The table below lists longitudinal speed of sound and Poisson's ratio for 8 crystals of space group R3m, calculated with PET-OMat-S in UPET. The mean atomic mass is not a calculated result. It follows directly from the formula. Whether all of these crystals can be made is not something these calculations can tell. Some exist only on paper.

\begin{tabular}{lrrr}
\hline
crystal & longitudinal speed of sound (km/s) & mean atomic mass (u) & Poisson's ratio \\
\hline
V2NiMoSi2 & 5.8 & 52 & 0.40 \\
LiFe3Co3Ge4 & 5.5 & 58 & 0.28 \\
Al3GaSb3P & 4.8 & 68 & 0.26 \\
Al2In3Sb2As3 & 4.1 & 87 & 0.28 \\
Ga2Cu2Pt & 3.8 & 92 & 0.40 \\
ZnCd4Te3S2 & 3.5 & 96 & 0.33 \\
ZnHgTeS & 3.3 & 106 & 0.31 \\
CsRb3Au7Sn2 & 2.4 & 154 & 0.36 \\
\hline
\end{tabular}

Of all entries, V2NiMoSi2 shows the highest longitudinal speed of sound (5.8 km/s) and CsRb3Au7Sn2 the lowest (2.4 km/s). Ranking by mean atomic mass gives the same sequence as ranking by longitudinal speed of sound, read backwards, with no exceptions.